## Change in volume per atom, density of states near the Fermi level and distance to the site's neighbours across a set of point defects in crystals that contain carbon

Using GPAW at the PBEsol level, we computed the change in volume per atom, density of states near the Fermi level and distance to the site's neighbours of 15 point defects in crystals that contain carbon. The table collects these results.

```
crystal     crystal structure                                             defect  change in volume (%)  DOS within 0.4 eV of the Fermi level (states/eV per atom)  mean distance to neighbours (Å)
Si3Ge2SnC2               Pmm2      25% Bi, +3% biaxial strain in the (001) plane                  4.21                                                       0.22                             2.71
Si8GeC7                    Pm                                           7.14% As                  3.72                                                       0.12                             2.33
TaC                 rock salt                          P-doped, cell of 32 atoms                  2.91                                                       0.30                             2.41
WC                    WC type                         Hf-doped, cell of 36 atoms                  1.13                                                       0.24                             2.26
Si3Ge2C                  Imm2  6.67% Ga, +1.6% biaxial strain in the (001) plane                  1.05                                                       0.10                             2.28
Ta3Nb2C5                 C2/m                                           16.7% Hf                  1.03                                                       0.33                             2.25
Ge7C                    P-3m1                                              25% B                  0.35                                                       0.15                             2.21
Zr2TaC               P6_3/mmc                                            12.5% O                 −0.22                                                       0.81                             2.28
Si7C                       R3                          P-doped, cell of 32 atoms                 −0.29                                                       0.21                             1.94
Si3Ge5Sn3C               P3m1                          P-doped, cell of 36 atoms                 −0.42                                                       0.19                             2.43
Zr2CN                    R-3m                         Ta-doped, cell of 28 atoms                 −1.04                                                       0.26                             2.25
TaSiC2                   P3m1                                            16.7% V                 −1.88                                                       0.32                             1.96
TaSi4C5                  Imm2                                              25% P                 −2.09                                                       0.24                             1.82
Si3GeC2                  Pmm2                          B-doped, cell of 24 atoms                 −2.75                                                       0.11                             1.69
Si4GeC3                 P-43m                          N-doped, cell of 32 atoms                 −5.73                                                       0.05                             1.93
```

Of the crystals in the table, Zr2TaC with 12.5% O has the highest density of states near the Fermi level, 0.81 states/eV per atom, and N-doped Si4GeC3 has the lowest, 0.05 states/eV per atom. The density of states near the Fermi level does not follow the distance to the site's neighbours in any recognisable way in this set. Split the table into the 5 crystals that contain tantalum and the rest. The mean density of states near the Fermi level is 0.40 states/eV per atom in the first group and 0.17 states/eV per atom in the second.